Results for crystals of space group C222_1: mean nearest-neighbour distance, density and band gap

This table contains mean nearest-neighbour distance, density and band gap of 17 crystals of space group C222_1. The values come from PBEsol calculations run in the unnamed plane-wave code. Unlike the other columns, the mean atomic mass does not come from the calculations but from the formula.

```
crystal      mean nearest-neighbour distance (Å)  density (g/cm³)  band gap (eV)  mean atomic mass (u)
SiCO4                                       1.42            2.836            6.5                    17
NaLiAl2O4                                   1.85            2.650            4.1                    18
NaLiAl2S4                                   2.32            2.031            3.4                    27
GeO2                                        1.74            3.539            3.4                    35
SnSiO4                                      1.69            3.572            3.0                    35
NaLiAl2Se4                                  2.45            3.300            2.5                    50
Se2C                                        1.99            4.659            0.8                    57
SiGe2                                       2.43            4.926            0.7                    58
NaLiGa2Se4                                  2.46            3.955            1.9                    61
AlB2Sb3                                     2.34            5.391            0.3                    69
NaLiIn2Se4                                  2.60            4.081            1.5                    72
AlGaInAs3                                   2.49            4.938            0.5                    73
GeSe2                                       2.38            4.301            1.0                    77
AlGa2Sb2As                                  2.53            5.050            0.4                    81
AlGaInSb2P                                  2.56            4.905            0.2                    81
MgZnHgTe3                                   2.72            5.859            0.8                   112
Mg2CdHg2Te5                                 2.80            5.870            0.6                   120
```

The mean nearest-neighbour distance ranges from 1.42 Å for SiCO4 to 2.80 Å for Mg2CdHg2Te5. Crystals with a larger mean nearest-neighbour distance tend to have a higher mean atomic mass as well. NaLiAl2Se4 and AlB2Sb3 do not follow this tendency. NaLiAl2Se4 has the larger mean nearest-neighbour distance (2.45 Å against 2.34 Å), but its mean atomic mass is lower (50 u against 69 u). Likewise, NaLiGa2Se4 has a larger mean nearest-neighbour distance than GeSe2 (2.46 Å against 2.38 Å) and yet a mean atomic mass that is lower (61 u against 77 u). NaLiAl2S4 and AlB2Sb3 have nearly the same mean nearest-neighbour distance (2.32 Å and 2.34 Å) but clearly different mean atomic masses (27 u and 69 u).